A table of band gap and ionisation energy for films with (100) faces

For 9 films with (100) faces, band gap and ionisation energy were computed with the unnamed code at the HSE06 level and are collected below. Crystal structures were relaxed beforehand with PBE.

```
crystal          crystal structure    film  band gap (eV)  ionisation energy (eV)
ZrO2(100)                   Pca2_1  13.3 Å           5.13                   8.261
Mg2SnO4(100)                  Pbam   5.2 Å           3.49                   7.725
Al2O3(100)                    Pbcn   7.1 Å           5.59                   7.213
SrCaTi2O6(100)               I-42m  10.9 Å           4.10                   7.203
Sr2ZrTiO6(100)                I4/m  11.4 Å           4.49                   7.016
ZnCd4Te5(100)                 Imm2   9.2 Å           2.21                   5.821
Pb6Te2SeS3(100)               C2/m  19.8 Å           0.97                   4.874
Sc3GaN4(100)                I4/mmm   6.7 Å           2.16                   4.418
SrCaSi(100)                   Pnma   8.1 Å           0.57                   2.398
```

- A higher ionisation energy mostly goes with a larger band gap, though not in every case.
- Compared with Sr2ZrTiO6(100), Mg2SnO4(100) has a higher ionisation energy (7.725 eV versus 7.016 eV) and yet a smaller band gap (3.49 eV versus 4.49 eV).
- On average, band gap is 4.56 eV for the 5 crystals that contain oxygen and 1.48 eV for the rest.